Using the unnamed code with PBEsol, we calculated the minimum direct gap and c/a ratio for 14 crystals that contain sulfur. The table shows what came out. We list the mean atomic mass for reference. It is worked out from the formula, not from the calculations.

| crystal | structure | minimum direct gap (eV) | mean atomic mass (u) | c/a |
|---|---|---|---|---|
| PtS | P4_2/mmc | 0.53 | 113.6 | 1.746 |
| BaAg2GeS4 | I-42m | 0.94 | 69.2 | 1.197 |
| MoS2 | P6_3/mmc | 1.79 | 53.4 | 3.766 |
| WS2 | P6_3/mmc | 1.92 | 82.7 | 3.780 |
| PbS | P6_3/mmc | 1.29 | 119.6 | 1.195 |
| SnS2 | CdI2 type | 1.58 | 60.9 | 1.537 |
| HfS2 | CdI2 type | 1.50 | 80.9 | 1.572 |
| BeS | P4/nmm | 3.39 | 20.5 | 1.628 |
| In2S3 | corundum | 0.68 | 65.2 | 2.679 |
| HfS2 | rutile | 0.28 | 80.9 | 0.606 |
| MoS2 | 3R-MoS2 type | 1.87 | 53.4 | 5.571 |
| NaYS2 | R-3m | 2.97 | 44.0 | 5.020 |
| CaSnS3 | R-3 | 1.78 | 51.0 | 2.766 |
| GaS | P6_3/mmc | 1.73 | 50.9 | 4.256 |

The largest minimum direct gap belongs to BeS (3.39 eV). The smallest minimum direct gap belongs to HfS2 (rutile) (0.28 eV). The mean atomic mass and the minimum direct gap mostly move in opposite directions here. WS2 and SnS2 go against this. Although WS2 has the higher mean atomic mass of the two, 82.7 u against 60.9 u, its minimum direct gap is larger, 1.92 eV against 1.58 eV.